Listed below are the electron affinity, mean nearest-neighbour distance and effective electron mass of 8 sheets that contain sulfur. All values are calculated, with PBE+D3(BJ) as the method and VASP as the program.

| crystal | form | electron affinity (eV) | mean nearest-neighbour distance (Å) | electron mass (mₑ) |
|---|---|---|---|---|
| SnSeS | 3 layers | 5.25 | 2.6421 | 0.4 |
| In3Se2S | 2 layers | 4.62 | 2.5989 | 0.2 |
| SnS2 | 5 layers | 5.22 | 2.5823 | 0.4 |
| ZrS2 | 3 layers | 5.39 | 2.5586 | 0.5 |
| GaInSeS | 3 layers | 4.72 | 2.5073 | 0.2 |
| W3MoS8 | single layer | 3.88 | 2.4077 | 0.4 |
| W2MoS6 | single layer | 3.89 | 2.4059 | 0.4 |
| SiS2 | 2 layers | 3.91 | 2.1535 | 0.3 |

Where the mean nearest-neighbour distance is larger, the electron affinity is usually larger too. This does not hold for In3Se2S and ZrS2. The mean nearest-neighbour distance is 2.5989 Å for In3Se2S and 2.5586 Å for ZrS2, while the electron affinity is 4.62 eV and 5.39 eV, so the electron affinity of In3Se2S is smaller. At the upper end of the range, ZrS2 reaches an electron affinity of 5.39 eV. At the lower end stands W3MoS8, with 3.88 eV.